# Shear modulus and transverse speed of sound of crystals of four elements

This table covers 12 crystals of four elements. Their shear modulus and transverse speed of sound were calculated in SevenNet at the SevenNet-l3i5 level.

| crystal | structure | shear modulus (GPa) | transverse speed of sound (km/s) |
|---|---|---|---|
| InCuAgSn | Pmn2_1 | 6.39 | 0.9 |
| Na4SiGeS6 | Cm | 9.90 | 2.2 |
| TaPb2AsS6 | C2/m | 15.93 | 1.6 |
| TiNbAl5Co | P4/mmm | 30.77 | 2.6 |
| AlGaPbO4 | Cc | 32.56 | 2.4 |
| Li6NbAsO8 | P2 | 49.01 | 3.6 |
| Ga2InBiO6 | P-3m1 | 56.01 | 2.8 |
| MnFe2Ni7Pd2 | Pmm2 | 61.80 | 2.6 |
| AlGaCu2O4 | P2/m | 62.21 | 3.3 |
| Ba2ScZrO6 | Fm-3m | 64.41 | 3.4 |
| TaNb3As2P2 | Pmm2 | 83.84 | 3.2 |
| HfTi2CN2 | I4mm | 149.10 | 4.3 |

The highest transverse speed of sound in the table belongs to HfTi2CN2 (4.3 km/s), the lowest to InCuAgSn (0.9 km/s). On the whole, entries whose transverse speed of sound is higher also show a higher shear modulus. Despite a transverse speed of sound of 3.6 km/s, higher than the 3.2 km/s of TaNb3As2P2, Li6NbAsO8 has a shear modulus of 49.01 GPa, which is lower than the 83.84 GPa of TaNb3As2P2.